Computed Fermi velocity and maximum atomic spin moment for crystals that contain erbium

The table lists the Fermi velocity and maximum atomic spin moment of 6 crystals that contain erbium, calculated with WC in FLEUR. The crystal structures were relaxed beforehand with PBEsol.

\begin{tabular}{lrrr}
\hline
crystal & structure & mean Fermi velocity (×10⁵ m/s) & max. spin moment of an atom (μB) \\
\hline
ErHgSn & half-Heusler & 0.299 & 2.300 \\
ErAgSn & half-Heusler & 0.376 & 2.496 \\
ErAuSn & half-Heusler & 0.388 & 2.530 \\
ErCuSn & half-Heusler & 0.358 & 2.555 \\
ErAs & rock salt & 0.402 & 2.630 \\
ErTaC2 & R-3m & 0.514 & 2.732 \\
\hline
\end{tabular}

In general, the Fermi velocity is higher where the maximum atomic spin moment is larger. ErCuSn and ErAgSn run against this tendency. The maximum atomic spin moment is 2.555 μB for ErCuSn and 2.496 μB for ErAgSn, but the Fermi velocity of ErCuSn, 0.358 ×10⁵ m/s, is lower than that of ErAgSn, 0.376 ×10⁵ m/s. Along ErCuSn 2.555 μB, ErAgSn 2.496 μB, ErAuSn 2.530 μB, where a single element moves down its group, the maximum atomic spin moment goes up at some steps and down at others.